## Results for crystals that contain copper: net spin moment per atom and formation energy

We calculate the net spin moment per atom and formation energy of 7 crystals that contain copper with PBE+U, using VASP 6.6.1, and collect the values in the table below.

| crystal | net moment per atom (μB) | formation energy (eV/atom) |
|---|---|---|
| V2Mn3CuO9 (P3c1) | 0.9 | -2.035 |
| MgNi4Cu3O8 (R-3m) | 0.3 | -1.259 |
| CoCu5SbO6 (Cc) | 0.2 | -1.070 |
| RbVCuO4 (P31c) | 0.1 | -1.923 |
| Zr2NiCu2F14 (C2/m) | 0.1 | -3.097 |
| CrCu4F7 (R3m) | 0.0 | -1.785 |
| NiCuGe2O6 (C2/c) | 0.0 | -1.648 |

The highest formation energy belongs to CoCu5SbO6 (-1.070 eV/atom), the lowest to Zr2NiCu2F14 (-3.097 eV/atom). We find no clear link between the formation energy and the net spin moment per atom in this set.